Density and minimum optical phonon frequency of crystals that contain tin, calculated values

The table lists the density and minimum optical phonon frequency of 11 crystals that contain tin, calculated with PET-MAD-S 1.6 in UPET 0.3.1.

| crystal | structure | density (g/cm³) | min. optical phonon at Γ (cm⁻¹) |
|---|---|---|---|
| Ge5SnN8 | Pm | 5.41 | 83.8 |
| Si2Ge2SnC | P3m1 | 4.73 | 71.1 |
| Ba4AlSn3 | Pmm2 | 4.93 | 30.0 |
| SnPbSe2 | R-3m | 7.03 | 20.9 |
| La5Sn3 | P6_3/mcm | 6.34 | 15.5 |
| LaPt2GeSn | Pmm2 | 11.34 | -39.3 |
| Cd2SnTeSe2 | Imm2 | 6.69 | -49.1 |
| CdSnTeSe | P4/mmm | 6.57 | -66.8 |
| Ge3SnSe4 | C2/m | 5.69 | -85.8 |
| SnSb2Te2S2 | I-4m2 | 5.69 | -221.1 |
| ZnAg2SnH8 | P3m1 | 3.91 | -1017.5 |

No clear relation between minimum optical phonon frequency and density is evident in this table.

A negative number among the phonon frequencies below stands for an imaginary frequency, which marks the structure as unstable in its present form.